Computed minimum direct gaps of crystals that contain lanthanum

We look at 14 crystals that contain lanthanum in this table. The minimum direct gaps were calculated with PBEsol, using GPAW. We did not relax the structures with the same method. That step was done with PBE. The mean atomic mass is not a calculated result. It follows from the formula.

<table>
<tr><th>crystal</th><th>mean atomic mass (u)</th><th>minimum direct gap (eV)</th></tr>
<tr><td>LaTaPb2O6 (Amm2)</td><td>83</td><td>2.76</td></tr>
<tr><td>LaNbPb2O6 (Amm2)</td><td>74</td><td>2.85</td></tr>
<tr><td>LaLuO3 (P3m1)</td><td>72</td><td>4.25</td></tr>
<tr><td>La5LuO9 (P3m1)</td><td>68</td><td>3.76</td></tr>
<tr><td>La2LuScO6 (Pm)</td><td>59</td><td>3.65</td></tr>
<tr><td>La3ScO6 (P3m1)</td><td>56</td><td>3.44</td></tr>
<tr><td>LaScAlBiO6 (R3)</td><td>52</td><td>2.55</td></tr>
<tr><td>LaNbO4 (Cmmm)</td><td>49</td><td>2.32</td></tr>
<tr><td>LaLuAl2O6 (R32)</td><td>46</td><td>4.91</td></tr>
<tr><td>LaLuAl2O6 (I-42m)</td><td>46</td><td>3.77</td></tr>
<tr><td>LaScO3 (P3m1)</td><td>46</td><td>3.60</td></tr>
<tr><td>CaLaAlO4 (I4mm)</td><td>39</td><td>3.37</td></tr>
<tr><td>KLaTi2O6 (Pmm2)</td><td>37</td><td>2.46</td></tr>
<tr><td>LaSc2BO6 (R32)</td><td>34</td><td>3.57</td></tr>
</table>

LaLuAl2O6 (R32) has the largest minimum direct gap in the table, at 4.91 eV. LaNbO4 has the smallest minimum direct gap, at 2.32 eV. In this table, the minimum direct gap and the mean atomic mass show no clear relation. The 5 crystals that contain lutetium have a mean minimum direct gap of 4.07 eV. For the others the mean is 2.99 eV. La5LuO9 and LaLuAl2O6 (I-42m) have nearly the same minimum direct gap, 3.76 eV and 3.77 eV. Their mean atomic mass differs clearly: 68 u against 46 u.